Notes on single layers: mean nearest-neighbour distance and minimum direct gap

Here are 9 single layers. For each one we give the mean nearest-neighbour distance and minimum direct gap, calculated with rSCAN in GPAW.

<table>
<tr><th>crystal</th><th>mean nearest-neighbour distance (Å)</th><th>minimum direct gap (eV)</th></tr>
<tr><td>Ga2SeS</td><td>2.4042</td><td>2.7</td></tr>
<tr><td>GaSe</td><td>2.4531</td><td>2.5</td></tr>
<tr><td>GaS</td><td>2.3409</td><td>3.1</td></tr>
<tr><td>GaTe</td><td>2.5535</td><td>2.2</td></tr>
<tr><td>GaInSe2</td><td>2.5607</td><td>2.0</td></tr>
<tr><td>In2SeS</td><td>2.5847</td><td>2.1</td></tr>
<tr><td>Ge2Se3S</td><td>2.4846</td><td>0.4</td></tr>
<tr><td>CdF2</td><td>2.2448</td><td>4.6</td></tr>
<tr><td>GaInTe2</td><td>2.6870</td><td>1.7</td></tr>
</table>

In most cases a larger minimum direct gap goes with a smaller mean nearest-neighbour distance. Take In2SeS and Ge2Se3S. The minimum direct gap of In2SeS is larger, 2.1 eV against 0.4 eV. But its mean nearest-neighbour distance is larger, 2.5847 Å against 2.4846 Å. The minimum direct gap spans a range from 0.4 eV for Ge2Se3S to 4.6 eV for CdF2. Among the crystals that contain selenium, 5 in all, the mean minimum direct gap is 1.9 eV. Among the others it is 2.9 eV.